Summary of minimum direct gaps for crystals that contain oxygen

Calculations with vdW-DF-cx, carried out in SIESTA, provide the minimum direct gaps of the 8 crystals that contain oxygen listed below. The calculations were performed on structures that had been relaxed beforehand with HSE06. The mean atomic mass listed in the table is obtained from the formula and not from the calculations.

| crystal | structure | minimum direct gap (eV) | mean atomic mass (u) |
|---|---|---|---|
| Ga2O3 | Pbcn | 2.721 | 37.49 |
| CaSi2O5 | C2/c | 5.311 | 22.03 |
| SnPbO3 | I4/mcm | 1.894 | 74.78 |
| Ta3NbO10 | Cm | 1.859 | 56.84 |
| Zr2HfTiO8 | Cmm2 | 2.662 | 44.73 |
| Zr2TiGeO8 | Cmm2 | 2.112 | 35.91 |
| Al2O3 | R-3c | 6.306 | 20.39 |
| La2MgGeO6 | R-3 | 4.554 | 47.07 |

As a rule, though not without exceptions, the crystals with the higher mean atomic mass are those with the smaller minimum direct gap. This does not hold for La2MgGeO6 and Zr2TiGeO8. The mean atomic mass is 47.07 u for La2MgGeO6 and 35.91 u for Zr2TiGeO8, whereas the minimum direct gap is 4.554 eV for La2MgGeO6 and 2.112 eV for Zr2TiGeO8, so that the minimum direct gap of La2MgGeO6 is larger. The largest minimum direct gap in the table belongs to Al2O3 (6.306 eV). The smallest belongs to Ta3NbO10 (1.859 eV).